Calculation setup: LDA, code VASP. The table gives shear modulus, mean nearest-neighbour distance and Debye temperature for 6 crystals of the NiAs type. Mean atomic mass comes from the formula alone, not from the calculations.

| crystal | shear modulus (GPa) | mean atomic mass (u) | mean nearest-neighbour distance (Å) | elastic Debye temperature (K) |
|---|---|---|---|---|
| ZrN | 167 | 52.6 | 2.27 | 688 |
| AlP | 51 | 29.0 | 2.50 | 543 |
| MoN | 139 | 55.0 | 2.15 | 603 |
| HfN | 192 | 96.2 | 2.27 | 540 |
| SrO | 53 | 51.8 | 2.53 | 412 |
| SiSn | 25 | 73.4 | 2.80 | 253 |

Debye temperature ranges from 253 K for SiSn to 688 K for ZrN. Crystals with a higher Debye temperature tend to have a smaller mean nearest-neighbour distance, though not without exceptions. ZrN goes against this: its Debye temperature is higher than that of MoN (688 K against 603 K), yet its mean nearest-neighbour distance is larger (2.27 Å against 2.15 Å). For the 3 entries that contain nitrogen, the average Debye temperature comes to 610 K, and for the remainder to 403 K.